### Table of volume per atom and density: crystals that contain oxygen

For 21 crystals that contain oxygen, the table shows volume per atom and density. These are results of PBE+D3(BJ) calculations run in VASP 6.6.1. Calculations of this kind do not show whether all of these crystals can be made. Some exist only on paper.

```
crystal,volume per atom (Å³),density (g/cm³)
HfO2 (P4_2/nmc),10.99,10.6
HfO2 (P2_1/c),11.48,10.1
KTaO3 (cubic perovskite),12.87,6.9
Hf2Pd2Se2Br2O3 (P6mm),20.57,6.9
CoO (WC type),9.20,6.8
CoO (R-3m),9.22,6.7
La2Bi2S4OF (P-4m2),21.55,6.6
Hf2Pd2Se2Br2O3 (P-1),21.52,6.6
SnO (P4/nmm),17.45,6.4
ZrO2 (fluorite),10.98,6.2
CuO (Cccm),10.90,6.1
ZnGa2O4 (spinel),10.61,6.0
Ga2O3 (C2/m),10.79,5.8
CoO (wurtzite),11.20,5.6
BaO2 (I4/mmm),16.94,5.5
CaO (rock salt),13.74,3.4
C3O (Cmmm),8.56,2.5
SiO2 (R32),16.00,2.1
H2CNO (P2_1/c),8.92,1.6
NaH12BrO6 (P1),14.56,1.2
H16CO7 (P1),11.32,0.9
```

La2Bi2S4OF has the largest volume per atom in the table, at 21.55 Å³, and C3O the smallest, at 8.56 Å³. The volume per atom and the density appear unrelated across this table. To get the density, divide the mean atomic mass by the volume per atom. If these are in u and Å³, a factor of 1.6605 converts the result to g/cm³. For HfO2 (P2_1/c) and H16CO7 the volume per atom is nearly equal, 11.48 Å³ against 11.32 Å³, whilst the density is 10.1 g/cm³ against 0.9 g/cm³. Among the crystals, the 3 that contain bromine average 18.88 Å³ in volume per atom. The others average 12.37 Å³.